For 18 crystals of four elements we computed the effective electron mass and band gap at the PBE+U level in VASP. The results are given in the following table. We took structures that had already been relaxed with PBE. Unlike the other columns, the mean atomic mass is simply worked out from the formula.

```
crystal     structure  electron mass (mₑ)  mean atomic mass (u)  band gap (eV)
Na6CuAgO4         R-3                 0.7                    31            1.9
SrZrAl2O6        Imm2                 1.3                    33            3.5
ZrTiMn2O6          R3                 2.6                    34            2.8
SrAl2SnO6        Imm2                 0.3                    36            1.3
TiMn2SnO6          R3                 0.5                    37            1.9
SrHfAl2O6        Imm2                 1.2                    42            4.0
Zn2GeSnO6          R3                 0.2                    42            1.5
HfTiMn2O6          R3                 2.4                    43            2.8
ScInCu2O4       P-31m                 0.6                    44            1.5
ScInCu2O4        P312                 0.5                    44            1.5
La2ScAlO6      P4/mmm                 0.7                    45            2.9
ZrHf2SiO8          P2                 0.9                    50            3.7
ZrHf2TiO8          P2                 0.9                    52            3.3
ZrHf2GeO8          P2                 1.0                    54            3.7
Zn6Hg2SeS7       P3m1                 0.1                    69            0.8
Ba2SrHf3O9     P4/mmm                 0.5                    69            3.6
Rb3KHg2O4        Amm2                 0.7                    76            2.1
In2Cu2Te3S         C2                 0.1                    96            0.4
```

Of all the crystals listed, SrHfAl2O6 has the largest band gap at 4.0 eV, while In2Cu2Te3S has the smallest at 0.4 eV. Broadly speaking, the crystals whose effective electron mass is larger are also the ones whose band gap is larger. One exception is ZrTiMn2O6 compared with ZrHf2SiO8: ZrTiMn2O6 has the larger effective electron mass of the two (2.6 mₑ against 0.9 mₑ), yet its band gap is smaller (2.8 eV against 3.7 eV).